A table of volume per atom and density for crystals of space group Amm2

For this exercise we took 8 crystals of space group Amm2 and calculated their volume per atom and density with PBE, using the unnamed code. The results are in the table.

| crystal | volume per atom (Å³) | density (g/cm³) |
|---|---|---|
| Co9Pd | 11.372 | 9.3 |
| ScNb2AlPb4O12 | 13.382 | 7.9 |
| W2Si3Ge | 14.103 | 10.3 |
| Ti3WSi8 | 14.300 | 5.3 |
| Nb3CoPd2Ge3 | 15.535 | 9.1 |
| ZrMoSi2Ge2 | 15.946 | 6.7 |
| Ba2NbPbO6 | 16.919 | 6.6 |
| Mg5Al3 | 20.135 | 2.1 |

When we sorted the crystals by density, the volume per atom mostly went the other way: where the density was higher, the volume per atom was usually smaller. The trend breaks for ZrMoSi2Ge2 and Ti3WSi8. Although the density of ZrMoSi2Ge2 is higher (6.7 g/cm³, compared with 5.3 g/cm³ for Ti3WSi8), the volume per atom of ZrMoSi2Ge2 is larger (15.946 Å³, compared with 14.300 Å³). We found that ZrMoSi2Ge2 had both the larger volume per atom and the higher density. The heavier atoms of ZrMoSi2Ge2 accounted for this: their mean mass was 65 u, compared with 46 u for Ti3WSi8. Dividing mean atomic mass by volume per atom gives density, so the mass difference decided the result. The volume per atom was largest for Mg5Al3 at 20.135 Å³ and smallest for Co9Pd at 11.372 Å³.